**Table: minimum optical phonon frequency, shear modulus and formation energy for crystals of space group I4/mmm**

Below are 10 crystals of space group I4/mmm with their minimum optical phonon frequency, shear modulus and formation energy, as calculated in SevenNet 0.13.0 with SevenNet-l3i5.

```
crystal      min. optical phonon at Γ (cm⁻¹)  shear modulus (GPa)  formation energy (eV/atom)
Cs2RbF3                                   38                   11                     −2.6812
Ca5Se4O                                 −166                   29                     −2.0707
K5Br4Cl                                   26                    7                     −1.8805
Sc4GaN5                                  −74                  126                     −1.5608
YSc2GaN4                                −116                  110                     −1.3514
Na4ZnTe2Cl2                              −45                   10                     −1.0771
Co2Pt3Si10                                42                   23                     −0.4853
Al2Co2Cu                                 128                   52                     −0.3395
NbGe2                                    131                   81                     −0.1696
Co4Cu3Ag                                  96                   57                      0.2407
```

The minimum optical phonon frequency ranges from −166 cm⁻¹ for Ca5Se4O up to 131 cm⁻¹ for NbGe2. On the whole, the minimum optical phonon frequency and the formation energy go up together: a higher minimum optical phonon frequency tends to come with a higher formation energy. The trend breaks for Cs2RbF3 and YSc2GaN4. Cs2RbF3 has a minimum optical phonon frequency of 38 cm⁻¹ and YSc2GaN4 one of −116 cm⁻¹, yet the formation energy is −2.6812 eV/atom for Cs2RbF3 and −1.3514 eV/atom for YSc2GaN4, so lower for Cs2RbF3.

The table lists imaginary phonon frequencies as negative values. Any of those means this form of the structure is not stable.